Results for point defects in crystals that contain sulfur: substitution energy, maximum gap near the Fermi level and change in volume per atom

Below are substitution energy, maximum gap near the Fermi level and change in volume per atom of 15 point defects in crystals that contain sulfur. All values come from PBEsol calculations run in VASP 6.6.1.

\begin{tabular}{lrrrrr}
\hline
crystal & crystal structure & defect & substitution energy (eV) & max. gap near the Fermi level (eV) & change in volume (\%) \\
\hline
MgHgS2 & R3m & Tl-doped, +1.5\% biaxial strain in the (0001) plane, cell of 28 atoms & 0.53 & 0.60 & 1.0 \\
Zr2SN2 & C2/m & As-doped, +2.4\% biaxial strain in the (11-20) plane, cell of 35 atoms & 2.75 & 0.41 & 0.1 \\
Au3AsS3 & R3c & Zn-doped, cell of 28 atoms & 0.42 & 0.93 & -1.6 \\
Na3AsS4 & I-43m & Ge-doped, cell of 32 atoms & 0.09 & 1.44 & -0.8 \\
CsRbSCl6 & F-43m & V-doped, cell of 36 atoms & -4.63 & 1.02 & -0.1 \\
La2PbS4 & I-42d & Au-doped, cell of 28 atoms & 2.55 & 1.37 & 0.0 \\
MgZn5Te3S3 & P3m1 & P-doped, cell of 36 atoms & 1.70 & 1.00 & -0.1 \\
Zn2SeS & Pmn2\_1 & Br-doped, cell of 32 atoms & 1.82 & 1.38 & 3.4 \\
Zn3SeS2 & R3 & Cu-doped, cell of 24 atoms & 1.62 & 1.61 & -1.2 \\
PtS & P4\_2/mmc & N-doped, cell of 32 atoms & 2.90 & 0.44 & -2.6 \\
Zn5TeS4 & R3m & P-doped, cell of 30 atoms & 1.77 & 0.78 & -0.1 \\
MgS & NiAs type & Mn-doped, cell of 36 atoms & 2.09 & 1.27 & -0.3 \\
NaInS2 & R-3m & As-doped, cell of 28 atoms & 2.67 & 1.28 & 1.5 \\
Zn5HgSe3S3 & P3m1 & Al-doped, cell of 36 atoms & 0.72 & 0.56 & 1.3 \\
GaAgSeS & P-4 & Zn-doped, cell of 32 atoms & 0.77 & 0.66 & -0.2 \\
\hline
\end{tabular}

In this set, the maximum gap near the Fermi level does not follow the substitution energy in any clear way. Of all entries, N-doped PtS has the highest substitution energy at 2.90 eV, while V-doped CsRbSCl6 has the lowest at -4.63 eV.

Neutral defects only, with the pure elements as the source and sink of atoms.